**Crystals that contain lanthanum: band gaps**

The table below lists the band gaps of 10 crystals that contain lanthanum, as calculated with RPBE in GPAW. Prior to these calculations, all structures were relaxed with PBE. The mean atomic mass given in the table is not a result of the calculations but follows directly from the formula.

```
crystal	structure	mean atomic mass (u)	band gap (eV)
LaYO3	P3m1	55.2	4.129
La2LuScO6	Pm	59.4	3.780
NaLaSeO	R3m	64.2	2.261
KLaTi2O6	Amm2	37.0	2.179
Ba2LaNbS6	C2/m	69.9	0.828
LaAgO2	P-6m2	69.7	0.000
LaFe3Sn2	P6/mmm	90.6	0.000
LaAu2Si2	I4/mmm	117.8	0.000
LaMnSi2	Cmcm	62.5	0.000
La2Au2SnAs	P-6m2	144.2	0.000
```

The mean band gap is 2.470 eV among the 5 crystals that contain oxygen and 0.166 eV among those that do not. As a rule, though with some exceptions, the crystals with a higher mean atomic mass are those with a smaller band gap. Ba2LaNbS6 departs from this trend. Its mean atomic mass is higher than that of LaMnSi2 (69.9 u against 62.5 u), yet its band gap is larger (0.828 eV against 0.000 eV). The band gaps reported here were obtained with RPBE, which usually gives values smaller than measured ones. These calculations leave open whether each crystal can be prepared. Some of the structures considered are known only on paper.